I calculated the bulk modulus and elastic constant C13 of 11 crystals that contain thallium with r2SCAN, using VASP 6.6.1, and the table lists the results.

| crystal | structure | bulk modulus (GPa) | C13 (GPa) |
|---|---|---|---|
| TlAgO2 | R-3m | 104.89 | 82.90 |
| TlAgS2 | I-42d | 54.01 | 49.19 |
| ScTlSe2 | R-3m | 48.18 | 30.18 |
| AlTlSb2 | P-4m2 | 44.43 | 33.30 |
| LaTlS2 | R-3m | 43.92 | 29.38 |
| YTlSe2 | R-3m | 43.42 | 27.87 |
| GaTlSb2 | P-4m2 | 43.08 | 32.27 |
| LaTlSe2 | R-3m | 38.74 | 26.68 |
| InTlS2 | I4/mcm | 31.47 | 15.57 |
| LaTlTe2 | R-3m | 30.64 | 22.27 |
| InTlTe2 | I4/mcm | 22.99 | 12.91 |

- The bulk modulus ranges from 22.99 GPa for InTlTe2 to 104.89 GPa for TlAgO2.
- Where one crystal has a higher elastic constant C13 than another, its bulk modulus is usually higher too.
- Compare GaTlSb2 and LaTlS2. Although the elastic constant C13 of GaTlSb2 (32.27 GPa) is higher than that of LaTlS2 (29.38 GPa), the bulk modulus of GaTlSb2 (43.08 GPa) is lower than that of LaTlS2 (43.92 GPa).
- In the series LaTlS2 43.92 GPa, LaTlSe2 38.74 GPa, LaTlTe2 30.64 GPa a single element is replaced by the next one down its group each time, and each replacement lowers the bulk modulus.